Table of surface energy, density of states near the Fermi level, work function and mean nearest-neighbour distance: films with (001) faces that contain carbon

The table lists 10 films with (001) faces that contain carbon with their surface energy, density of states near the Fermi level, work function and mean nearest-neighbour distance, all calculated with PBE in VASP 6.6.1.

```
crystal        crystal structure    film  surface energy (J/m²)  DOS within 0.2 eV of the Fermi level (states/eV per atom)  work function (eV)  mean nearest-neighbour distance (Å)
HfC(001)               rock salt   4.7 Å                   1.84                                                        0.1               3.092                                 2.21
ZrC(001)               rock salt   9.4 Å                   1.61                                                        0.2               3.950                                 2.30
Hf2TaC3(001)              I4/mmm   6.9 Å                   1.70                                                        0.2               3.348                                 2.23
Zr3CN2(001)               I4/mmm  14.0 Å                   1.13                                                        0.3               2.482                                 2.27
TiTa2C3(001)                Immm  18.8 Å                   3.62                                                        0.3               3.990                                 2.18
HfTi2CN2(001)               Immm  13.9 Å                   2.57                                                        0.4               3.208                                 2.13
NbC(001)               rock salt   9.0 Å                   1.41                                                        0.4               3.571                                 2.14
Ta2NbC3(001)                Immm  14.3 Å                   3.30                                                        0.4               4.111                                 2.19
VC(001)                rock salt  14.6 Å                   1.19                                                        0.6               4.273                                 2.03
WMoC(001)                 P2_1/c   6.1 Å                   3.10                                                        0.7               4.276                                 2.08
```

- Crystals with a larger work function mostly have a higher density of states near the Fermi level as well, though not in every case.
- One case against the tendency: ZrC(001) has a work function of 3.950 eV and HfTi2CN2(001) one of 3.208 eV, but the density of states near the Fermi level of ZrC(001) (0.2 states/eV per atom) is lower than that of HfTi2CN2(001) (0.4 states/eV per atom).
- No crystal here has a work function above that of WMoC(001), which is 4.276 eV, and none has one below that of Zr3CN2(001), which is 2.482 eV.